The table lists 6 films with (11-20) faces that contain silicon with their density of states near the Fermi level and work function. All values were calculated with MS2 in GPAW. The structures were relaxed beforehand with PBEsol.

```
crystal	crystal structure	film	DOS within 0.2 eV of the Fermi level (states/eV per atom)	work function (eV)
Ca3Al5Cd2Si5(11-20)	–	10 Å, Cd at the surface	0.47	4.782
CaAlSi(11-20)	–	10 Å, Ca at the surface	0.41	4.294
Si3C(11-20)	R3m	9.9 Å	0.22	4.828
TiTaSi2(11-20)	P-6m2	4.4 Å	0.81	3.524
Si4GeC(11-20)	P3m1	7.2 Å	0.18	4.893
Sr2Ca3Al5Si5(11-20)	–	10 Å, Sr at the surface	0.42	3.833
```

Here density of states near the Fermi level and work function mostly move in opposite directions. A higher density of states near the Fermi level usually comes with a smaller work function. Ca3Al5Cd2Si5(11-20) is an exception. Its density of states near the Fermi level is higher than that of CaAlSi(11-20) (0.47 states/eV per atom against 0.41 states/eV per atom). Yet its work function is larger: 4.782 eV against 4.294 eV. The density of states near the Fermi level ranges from 0.18 states/eV per atom for Si4GeC(11-20) to 0.81 states/eV per atom for TiTaSi2(11-20).